# The effective hole mass and band gap of crystals of space group I-4

The table below lists the effective hole mass and band gap of 8 crystals of space group I-4, all calculated with PBE+D3(BJ) in GPAW 26.7.0. The geometries used throughout were relaxed beforehand with PBEsol, a different method from the one used for the properties.

```
crystal,hole mass (mₑ),band gap (eV)
Ga2CdSe4,0.289,1.487
ZnGa2Se4,0.282,1.575
Ga2HgS4,0.400,1.752
GaInCu2S4,0.252,0.462
AlGaCu2S4,0.511,1.265
GeSnSe4,0.368,1.233
GaCu2BS4,0.869,1.840
Ga2HgSe4,0.234,1.066
```

The band gap ranges from 0.462 eV for GaInCu2S4 to 1.840 eV for GaCu2BS4. Broadly, where the band gap is larger, the effective hole mass is larger too. One departure concerns ZnGa2Se4 and AlGaCu2S4. With 1.575 eV, ZnGa2Se4 has a larger band gap than AlGaCu2S4 with 1.265 eV, but its effective hole mass is smaller: 0.282 mₑ compared with 0.511 mₑ.